**Worked example on crystals of space group Cm: maximum zone-centre phonon frequency without LO shift and volume per atom**

The values in the table were not taken from experiment but calculated with r2SCAN+rVV10 in the unnamed code: they gave the maximum zone-centre phonon frequency without LO shift and volume per atom of 6 crystals of space group Cm.

| crystal | max. phonon at Γ, no LO shift (cm⁻¹) | volume per atom (Å³) |
|---|---|---|
| BiSb3Te2Se4 | 187.67 | 29.49 |
| Ga3BiTe2Se4 | 288.61 | 27.60 |
| W3Te5Se | 261.13 | 25.14 |
| W3Te5S | 362.64 | 24.82 |
| W3Te5O | 502.34 | 24.27 |
| MgSn3O4 | 597.49 | 15.85 |

The largest volume per atom in the table belonged to BiSb3Te2Se4, at 29.49 Å³, while MgSn3O4 had the smallest volume per atom, at 15.85 Å³. The table showed a tendency for the maximum zone-centre phonon frequency without LO shift to be lower in crystals whose volume per atom was larger. Comparing Ga3BiTe2Se4 with W3Te5Se gave a counterexample. The volume per atom of Ga3BiTe2Se4, 27.60 Å³, was larger than that of W3Te5Se, 25.14 Å³, whereas its maximum zone-centre phonon frequency without LO shift, 288.61 cm⁻¹, was higher than the 261.13 cm⁻¹ found for W3Te5Se. The series W3Te5O 24.27 Å³, W3Te5S 24.82 Å³, W3Te5Se 25.14 Å³ replaced a single element by the next one down its group, and each replacement raised the volume per atom.